The table below lists the volume per atom and effective electron mass of 17 crystals of space group C2, calculated with r2SCAN in the unnamed code.

```json
[
  {"crystal": "ZrHf2Ti4SnO16", "volume per atom (Å³)": 10.651, "electron mass (mₑ)": 2.2},
  {"crystal": "Li4ZrCO6", "volume per atom (Å³)": 10.905, "electron mass (mₑ)": 1.5},
  {"crystal": "YSc3AlGaN6", "volume per atom (Å³)": 11.356, "electron mass (mₑ)": 0.4},
  {"crystal": "Li2Nb2N3F3", "volume per atom (Å³)": 11.685, "electron mass (mₑ)": 1.5},
  {"crystal": "Li2TaNbO6", "volume per atom (Å³)": 12.020, "electron mass (mₑ)": 2.0},
  {"crystal": "Sn3CO8", "volume per atom (Å³)": 12.248, "electron mass (mₑ)": 0.3},
  {"crystal": "TiSiO4", "volume per atom (Å³)": 17.504, "electron mass (mₑ)": 2.5},
  {"crystal": "ZnCu2SiSe2S2", "volume per atom (Å³)": 19.427, "electron mass (mₑ)": 0.2},
  {"crystal": "Ti2SiGeO8", "volume per atom (Å³)": 20.189, "electron mass (mₑ)": 3.9},
  {"crystal": "Ga2Cu2Se3S", "volume per atom (Å³)": 20.959, "electron mass (mₑ)": 0.1},
  {"crystal": "ZnAu2SiSe2S2", "volume per atom (Å³)": 22.325, "electron mass (mₑ)": 0.2},
  {"crystal": "Al2GaAg3Se6", "volume per atom (Å³)": 24.666, "electron mass (mₑ)": 0.1},
  {"crystal": "Ga2Cu2Te3S", "volume per atom (Å³)": 24.910, "electron mass (mₑ)": 0.1},
  {"crystal": "Cd2Sn2AsP3", "volume per atom (Å³)": 26.188, "electron mass (mₑ)": 0.1},
  {"crystal": "Ge4Se7S", "volume per atom (Å³)": 27.722, "electron mass (mₑ)": 1.1},
  {"crystal": "In2Cu2Te3S", "volume per atom (Å³)": 27.797, "electron mass (mₑ)": 0.1},
  {"crystal": "Mg2ZnCd2HgTe6", "volume per atom (Å³)": 33.593, "electron mass (mₑ)": 0.1}
]
```

The largest volume per atom in the table belongs to Mg2ZnCd2HgTe6 (33.593 Å³), the smallest to ZrHf2Ti4SnO16 (10.651 Å³). In general, a larger volume per atom goes with a smaller effective electron mass, although the trend is not strict.

Ti2SiGeO8 and YSc3AlGaN6 run against this tendency. Ti2SiGeO8 has the larger volume per atom of the two (20.189 Å³ and 11.356 Å³), while its effective electron mass is larger (3.9 mₑ and 0.4 mₑ). Li2TaNbO6 and Sn3CO8 differ little in volume per atom (12.020 Å³ and 12.248 Å³) but markedly in effective electron mass (2.0 mₑ and 0.3 mₑ).